Using the unnamed code and the PBE0 method, we computed the ionisation energy and minimum direct gap for 9 films that contain scandium, and the table gathers them in one place. These calculations start from structures that had already been relaxed, using PBEsol rather than the method applied here.

| crystal | crystal structure | film | ionisation energy (eV) | minimum direct gap (eV) |
|---|---|---|---|---|
| ScNiSb(110) | half-Heusler | 14.9 Å | 4.26 | 1.16 |
| ScInN2(110) | P4/mmm | 4.5 Å | 4.44 | 2.18 |
| NaScZn4N4(100) | P2/m | 17.3 Å | 4.44 | 2.67 |
| Sc3InN4(11-20) | R-3m | 8.0 Å | 4.48 | 2.18 |
| ScAlN2(110) | P4/mmm | 17.2 Å | 4.50 | 2.89 |
| YScInN3(11-20) | P3m1 | 10.0 Å | 4.50 | 2.60 |
| Sc2AlInN4(11-20) | R-3m | 6.3 Å | 5.06 | 2.35 |
| ScZnInO4(11-20) | R3m | 8.5 Å | 6.71 | 4.19 |
| ScTaO4(100) | Cmmm | 13.3 Å | 8.17 | 3.66 |

The largest minimum direct gap belongs to ScZnInO4(11-20) (4.19 eV), while ScNiSb(110) has the smallest (1.16 eV). The minimum direct gap and the ionisation energy are broadly linked, in that crystals with a larger minimum direct gap mostly show a higher ionisation energy. The tendency does not hold everywhere. Compared with Sc2AlInN4(11-20), NaScZn4N4(100) has a larger minimum direct gap (2.67 eV against 2.35 eV) but a lower ionisation energy (4.44 eV against 5.06 eV).